Volume per atom and formation energy of crystals that contain aluminium, calculated

We calculated volume per atom and formation energy for 10 crystals that contain aluminium. The runs used MACE-MPA-0 in MACE. Results are in the table. Note on the mass column: it is taken from the formula and was not calculated.

| crystal | structure | volume per atom (Å³) | formation energy (eV/atom) | mean atomic mass (u) |
|---|---|---|---|---|
| AlIn3Sb4 | P-43m | 34.4 | -0.131 | 107.31 |
| AlIn3As4 | Pm | 28.0 | -0.296 | 83.89 |
| AlIn2AsP2 | Imm2 | 25.4 | -0.349 | 65.58 |
| BaAl4 | I4/mmm | 23.7 | -0.241 | 49.05 |
| LuAl5 | P6/mmm | 18.9 | -0.112 | 51.65 |
| Al3Ir | P-6m2 | 15.0 | -0.328 | 68.29 |
| MnAl | CsCl type | 13.1 | -0.276 | 40.96 |
| TiCrAlC | P3m1 | 12.4 | -0.466 | 34.71 |
| KTaAlBiO6 | P4mm | 12.3 | -2.495 | 55.20 |
| Al3InCd2O8 | R-3m | 11.6 | -2.313 | 39.18 |

The trend is positive. Crystals whose volume per atom is larger usually show a higher mean atomic mass. An exception: BaAl4 has a larger volume per atom than Al3Ir (23.7 Å³, 15.0 Å³), but a lower mean atomic mass (49.05 u, 68.29 u). Grouped by whether they contain indium: mean volume per atom is 24.8 Å³ for the 4 that do and 15.9 Å³ for those that do not. The volume per atom of AlIn3Sb4 is the largest in the set (34.4 Å³). The volume per atom of Al3InCd2O8 is the smallest (11.6 Å³).

Not every crystal here is known to be possible to make. Some exist only on paper. Calculations of this kind do not settle that.